### Crystals that contain sulfur, computed Poisson's ratio and formation energy

Below are the Poisson's ratio and formation energy of 12 crystals that contain sulfur, each obtained from a PET-MAD-S 1.6 calculation in UPET.

```
crystal,structure,Poisson's ratio,formation energy (eV/atom)
Al4Cd2Se5S3,Cm,0.3254,-1.0056
Sn4Se5S3,Cm,0.2543,-0.4519
Hf4SeS7,R3m,0.2342,-1.7947
NaLuSeS,I4_1md,0.2070,-1.9727
AgGaS2,I-42d,0.3562,-0.6591
AlGaAg2S4,I-4,0.3528,-0.7954
AlCd2AgS4,Pmn2_1,0.3693,-0.8895
Ba2SeS3,P1,0.3314,-1.6956
CaAlInTe2S2,C2,0.3061,-1.1386
HfBeAg2S4,I-42m,0.4035,-0.9129
GaIn2S3,Immm,0.2603,-0.5313
Zn6Be4Te6Se3S,Pm,0.2876,-0.6386
```

The Poisson's ratio and the formation energy show no consistent connection here. The highest Poisson's ratio belongs to HfBeAg2S4, at 0.4035. The lowest Poisson's ratio belongs to NaLuSeS, at 0.2070. Al4Cd2Se5S3 (0.3254) and Ba2SeS3 (0.3314) match in Poisson's ratio. Their formation energy differs: -1.0056 eV/atom for Al4Cd2Se5S3, -1.6956 eV/atom for Ba2SeS3. Averaged over the 4 crystals that contain silver, the Poisson's ratio is 0.3705. Averaged over the others, it is 0.2758.